The following 7 crystals that contain sulfur were calculated with optB88-vdW in SIESTA 5.4.2. The table gives their mean nearest-neighbour distance, Poisson's ratio, elastic constant C33 and minimum optical phonon frequency.

```
crystal             mean nearest-neighbour distance (Å)  Poisson's ratio  C33 (GPa)  min. optical phonon at Γ (cm⁻¹)
Ge2SeS (R-3m)                                    2.7977            0.201       99.2                           -110.7
CdHgS2 (P3m1)                                    2.5856            0.391       84.3                             26.2
Mg5TeSe2S2 (I-4m2)                               2.5706            0.347       50.6                             48.7
Mg3Se2S (I-4m2)                                  2.5450            0.341       62.9                             73.7
GaInS2 (P-6m2)                                   2.4859            0.258       44.0                             27.7
TaS2 (CdI2 type)                                 2.4847            0.221       57.1                            204.3
PdPtS2 (R3m)                                     2.3543            0.323       71.9                            119.2
```

As a rule, the minimum optical phonon frequency falls as the mean nearest-neighbour distance rises, although individual crystals deviate. Compare Mg5TeSe2S2 and GaInS2: the mean nearest-neighbour distance is 2.5706 Å for Mg5TeSe2S2 and 2.4859 Å for GaInS2, so Mg5TeSe2S2 has the larger mean nearest-neighbour distance. Its minimum optical phonon frequency is nevertheless higher, at 48.7 cm⁻¹ against 27.7 cm⁻¹. TaS2 shows the highest minimum optical phonon frequency in the table (204.3 cm⁻¹). The lowest minimum optical phonon frequency belongs to Ge2SeS (-110.7 cm⁻¹). Of the crystals listed, 3 contain selenium. Their mean minimum optical phonon frequency is 3.9 cm⁻¹, while the others average 94.4 cm⁻¹. Despite a similar mean nearest-neighbour distance of 2.4859 Å for GaInS2 and 2.4847 Å for TaS2, the two differ in minimum optical phonon frequency: 27.7 cm⁻¹ against 204.3 cm⁻¹.

Imaginary phonon frequencies are listed as negative numbers in this table. Any such entry means the structure is not stable in its current form.